Calculated maximum atomic spin moment, formation energy and density of states near the Fermi level of crystals of space group C2/m

Below are 12 crystals of space group C2/m. Their maximum atomic spin moment, formation energy and density of states near the Fermi level were calculated using PBEsol as implemented in GPAW 26.7.0.

\begin{tabular}{lrrr}
\hline
crystal & max. spin moment of an atom (μB) & formation energy (eV/atom) & DOS within 0.2 eV of the Fermi level (states/eV per atom) \\
\hline
Co2Cu2Ag & 1.64 & 0.273 & 0.93 \\
Co2Rh3Ru & 1.17 & 0.104 & 1.45 \\
CoCu4 & 1.39 & 0.104 & 0.74 \\
Fe5Ni2 & 2.34 & 0.064 & 1.09 \\
Co5Ir & 1.80 & 0.053 & 1.36 \\
Ni4Pt & 0.70 & -0.018 & 1.55 \\
Fe2Ni3 & 2.56 & -0.031 & 0.92 \\
Co2NiSn2S2 & 0.01 & -0.440 & 0.75 \\
Fe3S4 & 0.36 & -0.572 & 0.71 \\
TiCr2S4 & 2.50 & -0.979 & 0.52 \\
RuSnPb2O6 & 1.29 & -1.197 & 0.45 \\
Sr2NbRuO6 & 0.75 & -2.528 & 0.34 \\
\hline
\end{tabular}

Fe2Ni3 has the largest maximum atomic spin moment in the table (2.56 μB), and Co2NiSn2S2 the smallest maximum atomic spin moment (0.01 μB). In this table there is no clear relation between formation energy and maximum atomic spin moment.